**Calculated outward shift of the neighbours and defect formation energy of point defects in crystals that contain osmium**

The following table holds calculated outward shift of the neighbours and defect formation energy for 7 point defects in crystals that contain osmium. UPET 0.3.1 was used with PET-OMat-S for all of them.

```
crystal  crystal structure                                                                  defect  mean outward shift of neighbours (Å)  defect formation energy (eV)
Ru3OsB8               Amm2                              Ru vacancy (site 2 of 2), cell of 35 atoms                                 -0.08                           3.7
Ta2VOs             Heusler                                            Ta vacancy, cell of 31 atoms                                 -0.01                           3.9
Os                     hcp  Os vacancy, +1.5% biaxial strain in the (0001) plane, cell of 35 atoms                                  0.00                           3.1
HfOs                  R-3m     Hf vacancy, +2% biaxial strain in the (111) plane, cell of 31 atoms                                  0.04                           5.2
FeNi6Os               C2/m                                     Fe-on-Os antisite, cell of 32 atoms                                 -0.01                          -0.8
OsSi                 P2_13                                     Si-on-Os antisite, cell of 32 atoms                                 -0.05                           0.7
UOs2Si2             I4/mmm                                            Si vacancy, cell of 29 atoms                                 -0.17                           3.5
```

In this table the outward shift of the neighbours and the defect formation energy show no clear relation.